The following table gathers the transverse speed of sound, mean nearest-neighbour distance, maximum zone-centre phonon frequency without LO shift and estimated Vickers hardness of 10 crystals that contain arsenic. All values come from calculations with PET-OMAD-S, carried out in UPET.

```
crystal      structure  transverse speed of sound (km/s)  mean nearest-neighbour distance (Å)  max. phonon at Γ, no LO shift (cm⁻¹)  estimated Vickers hardness (GPa)
AlIn2SbAs2       I-4m2                               2.1                                2.597                                   325                              3.50
In7BAs8           Pmm2                               2.1                                2.493                                   535                              3.79
In4As3P             Pm                               2.2                                2.593                                   298                              3.87
In3As2N          I-4m2                               2.2                                2.429                                   383                              4.32
Al2Ga2InAs5       Imm2                               2.6                                2.477                                   369                              4.93
AlGa2SbAs2       I-4m2                               2.6                                2.500                                   350                              5.00
Al4SbAs2P          R3m                               3.0                                2.452                                   417                              5.02
Ga2AsP           I-42d                               2.9                                2.381                                   359                              6.26
Al3AsN2          I-4m2                               3.8                                2.018                                   599                              8.08
GaB2SbAs2         P3m1                               3.2                                2.195                                   628                              8.52
```

The 5 crystals that contain indium have a mean transverse speed of sound of 2.2 km/s, while the remaining ones average 3.1 km/s. The table suggests that the estimated Vickers hardness generally follows the transverse speed of sound: crystals whose transverse speed of sound is higher mostly have an estimated Vickers hardness that is higher too. Looking closely, Al4SbAs2P and Ga2AsP do not fit the pattern. The transverse speed of sound is 3.0 km/s for Al4SbAs2P and 2.9 km/s for Ga2AsP, while the estimated Vickers hardness is 5.02 GPa for Al4SbAs2P and 6.26 GPa for Ga2AsP, so the estimated Vickers hardness of Al4SbAs2P is lower.